The distance to the site's neighbours, change in volume per atom and density of states near the Fermi level in this table came from WC calculations run in SIESTA 5.4.2, one for each of the 6 point defects in crystals that contain palladium.

\begin{tabular}{lrrrrr}
\hline
crystal & crystal structure & defect & mean distance to neighbours (Å) & change in volume (\%) & DOS within 0.4 eV of the Fermi level (states/eV per atom) \\
\hline
SrPd2As2 & P4/mmm & 25\% In & 2.77 & 6.2 & 0.378 \\
SrPd2 & cubic Laves & Ag-doped, cell of 24 atoms & 2.76 & 1.0 & 0.431 \\
BaPd2As2 & P4/mmm & 25\% Sb & 2.76 & 4.7 & 0.476 \\
TiNi2PdSi4 & Pm & 25\% Al & 2.66 & 1.4 & 0.603 \\
PdPt3Si2Ge2 & Pm & 25\% Ga & 2.65 & -0.6 & 0.244 \\
Ba2Pd4BiAs3 & I4mm & 12.5\% Cu & 2.58 & -0.4 & 0.421 \\
\hline
\end{tabular}

- Of all the crystals, SrPd2As2 with 25% In had the largest change in volume per atom, 6.2 %, and PdPt3Si2Ge2 with 25% Ga had the smallest change in volume per atom, -0.6 %.
- On the whole, distance to the site's neighbours and change in volume per atom moved together here. Where the distance to the site's neighbours was larger, the change in volume per atom was mostly larger.
- Take Ag-doped SrPd2 and TiNi2PdSi4 with 25% Al. Ag-doped SrPd2 had a larger distance to the site's neighbours (2.76 Å vs. 2.66 Å) but a smaller change in volume per atom (1.0 % vs. 1.4 %), which went against the trend.
- We grouped together the 3 crystals that contain arsenic. Their change in volume per atom averaged 3.5 %, while the other crystals averaged 0.6 %.